Calculated gap between filled and empty levels and maximum shift of a host atom for point defects in crystals that contain bismuth

The gap between filled and empty levels and maximum shift of a host atom of 12 point defects in crystals that contain bismuth were calculated with PBE+D3(BJ), using the unnamed plane-wave code, and are collected in the table.

```
crystal,crystal structure,defect,gap between filled and empty levels (eV),max. shift of a host atom (Å)
BiSb3Te3Se3,Pm,"Bi interstitial, cell of 41 atoms",0.00,2.40
BiSbTe2Se,P1,"Bi vacancy (next to 2 Se and 4 Te), cell of 29 atoms",0.00,0.36
BiSb3Te5Se,R3m,"Sb interstitial, cell of 31 atoms",0.00,0.41
Bi2SO5,Aem2,"H interstitial, cell of 33 atoms",0.00,1.02
BiSb2I2Br,Pmn2_1,"I interstitial, cell of 37 atoms",0.00,2.45
Bi2Se3,Pnma,"Se vacancy (site 2 of 3), cell of 39 atoms",0.11,0.28
Bi3Te2Se,P3m1,"Te vacancy (site 4 of 4), cell of 35 atoms",0.13,0.32
Bi3Sb3Te5Se4,Cm,"Se interstitial, cell of 31 atoms",0.18,1.22
BiSb5Te9,Cm,"Te vacancy (site 6 of 9), cell of 29 atoms",0.21,0.57
Bi4Te3S3,C2/m,"S-on-Te antisite (3-fold site), cell of 30 atoms",0.35,0.14
BiSb3Te4S2,R3m,"S-on-Te antisite (site 3 of 4), cell of 30 atoms",0.37,0.19
BiSbN2F2,C2/c,"Bi-on-Sb antisite, cell of 24 atoms",1.09,0.20
```

Across the table, maximum shift of a host atom and gap between filled and empty levels tend to run in opposite directions: crystals with a larger maximum shift of a host atom mostly have a smaller gap between filled and empty levels. The Se interstitial in Bi3Sb3Te5Se4 and the Bi vacancy in BiSbTe2Se run counter to this trend. The maximum shift of a host atom is 1.22 Å for the Se interstitial in Bi3Sb3Te5Se4 and 0.36 Å for the Bi vacancy in BiSbTe2Se, whereas the gap between filled and empty levels is 0.18 eV and 0.00 eV, so that the gap between filled and empty levels of the Se interstitial in Bi3Sb3Te5Se4 is larger despite its larger maximum shift of a host atom. A similar departure occurs for the Te vacancy in BiSb5Te9 and the Se vacancy in Bi2Se3. Although the Te vacancy in BiSb5Te9 has the larger maximum shift of a host atom (0.57 Å, compared with 0.28 Å for the Se vacancy in Bi2Se3), the gap between filled and empty levels of the Te vacancy in BiSb5Te9 is larger, at 0.21 eV against 0.11 eV.